Using PET-OMat-S in UPET, we calculated the formation energy, density and mean nearest-neighbour distance of 14 crystals that contain cadmium, and the results are collected in the table below. The mean atomic mass is given by the formula of each crystal, not by the calculations.

```
crystal              formation energy (eV/atom)  density (g/cm³)  mean atomic mass (u)  mean nearest-neighbour distance (Å)
Cd5Hg3Te8 (Pm)                            −0.34              6.2                136.54                                2.873
Cd2BiAsTe6 (P31m)                         −0.08              6.5                127.43                                2.885
La2CdSn (Amm2)                            −0.56              6.5                127.23                                3.184
ZnCd3HgTe4Se (C222)                       −0.43              5.9                119.26                                2.735
CdHgTeS (Pmm2)                            −0.32              6.3                118.16                                2.677
Cd6Te5Se (P31m)                           −0.48              5.5                115.95                                2.795
ZnCd4Te5 (Imm2)                           −0.46              5.5                115.30                                2.793
Cd5HgSe6 (P3m1)                           −0.55              5.7                103.04                                2.691
Cd4TeSe3 (Pmm2)                           −0.58              5.4                101.77                                2.711
Cd4SnTe2S3 (I4mm)                         −0.35              6.0                 91.97                                2.690
Cd4TeSeS2 (Amm2)                          −0.57              5.1                 90.04                                2.634
CdSnSeS (R3m)                             −0.45              5.8                 85.54                                2.842
Cd3CoNi3Ag (P4mm)                          0.20              9.2                 85.01                                2.610
CdCu2 (P6_3/mmc)                           0.01              9.0                 79.83                                2.625
```

Where the formation energy is higher, the density is usually higher as well. One pair that breaks the pattern is ZnCd3HgTe4Se and La2CdSn. Although ZnCd3HgTe4Se has a higher formation energy (−0.43 eV/atom, compared with −0.56 eV/atom for La2CdSn), its density is lower (5.9 g/cm³, compared with 6.5 g/cm³). Among the 6 crystals that contain selenium, the mean formation energy comes to −0.51 eV/atom, whereas the other crystals average −0.24 eV/atom. For formation energy, Cd3CoNi3Ag sits at the upper end of the table with 0.20 eV/atom and Cd4TeSe3 at the lower end with −0.58 eV/atom.